Computed lattice parameter b and lattice parameter a of crystals of space group Ima2 that contain fluorine

For 14 crystals of space group Ima2 that contain fluorine, the lattice parameter b and lattice parameter a were calculated at the PBE+U level in VASP 6.6.1. The results are tabulated below.

| crystal | b (Å) | a (Å) |
|---|---|---|
| Na2MnTlF7 | 7.83 | 11.063 |
| Li2CrCdF7 | 6.97 | 11.161 |
| Li2CdFeF7 | 6.96 | 11.325 |
| FeCoAg2F7 | 7.89 | 10.527 |
| CaLi2CoF7 | 6.63 | 10.334 |
| Na2CaNiF7 | 7.59 | 11.091 |
| Na2NiBiF7 | 7.85 | 10.803 |
| Na2CaCrF7 | 7.65 | 11.158 |
| Na2InCoF7 | 7.76 | 10.716 |
| Na2ScMnF7 | 7.78 | 10.929 |
| Na2CaFeF7 | 7.65 | 11.221 |
| Li2ZnFeF7 | 6.83 | 10.714 |
| Na2VFeF7 | 7.69 | 10.680 |
| Na2CrCdF7 | 7.70 | 11.054 |

Sorting the entries by lattice parameter b did not bring any order into the lattice parameter a. Of all entries, Li2CdFeF7 had the largest lattice parameter a (11.325 Å) and CaLi2CoF7 the smallest (10.334 Å).